# Results for crystals that contain fluorine: band gap and formation energy

The following table contains calculated values of the band gap and formation energy for 12 crystals that contain fluorine. The calculations were performed in GPAW with PBE.

| crystal | structure | band gap (eV) | formation energy (eV/atom) |
|---|---|---|---|
| Ti2Pb2N3F3 | Pmmm | 0.000 | -1.37 |
| GaH2F | P4/mmm | 0.000 | -0.64 |
| Zn3Ge3As4F4 | Imm2 | 0.000 | -0.71 |
| ScHF | half-Heusler | 0.000 | -1.80 |
| BaCdSbF | P4/nmm | 0.311 | -1.80 |
| BaMnSbF | P4/nmm | 0.588 | -1.73 |
| MnGa2FeF10 | C2/m | 0.677 | -2.34 |
| KNaBr2F8 | I422 | 3.008 | -1.63 |
| CsGaBrF2 | Imm2 | 3.140 | -2.06 |
| KScCd2F8 | Cm | 3.661 | -2.76 |
| KTiTlF6 | P3m1 | 3.861 | -2.99 |
| Ba3HfF10 | Pmmm | 5.248 | -3.74 |

As a rule, though not without exceptions, the crystals with the larger band gap are those with the lower formation energy. The tendency is not followed by KNaBr2F8 and ScHF. Here KNaBr2F8 has the larger band gap, 3.008 eV compared with 0.000 eV, while its formation energy of -1.63 eV/atom is higher than the value of -1.80 eV/atom for ScHF. A mean band gap of 3.510 eV is obtained for the 3 crystals that contain potassium, against 1.107 eV for all others.

The calculations say nothing about whether these crystals can be made, and some of them have so far existed only on paper.